A table of formation energy and band gap for crystals that contain tin

Collected here are the formation energy and band gap of 6 crystals that contain tin, as obtained from PBE calculations in VASP. Unlike the other columns, the mean atomic mass is not calculated but follows directly from the formula.

| crystal | structure | formation energy (eV/atom) | mean atomic mass (u) | band gap (eV) |
|---|---|---|---|---|
| Si3Ge8SnPb2 | Cm | 0.151 | 85.60 | 0.000 |
| AuSn2Sb2 | Aea2 | 0.011 | 135.58 | 0.000 |
| In2Cu2Au3SnBi | P3m1 | -0.035 | 141.70 | 0.000 |
| Ge2SnTe3 | C2/m | -0.136 | 107.80 | 0.340 |
| BaCoSnS4 | I-4 | -0.745 | 63.32 | 0.604 |
| ZrGe2SnO8 | P-1 | -1.938 | 40.27 | 2.251 |

In most cases, a crystal with a larger band gap has a lower formation energy.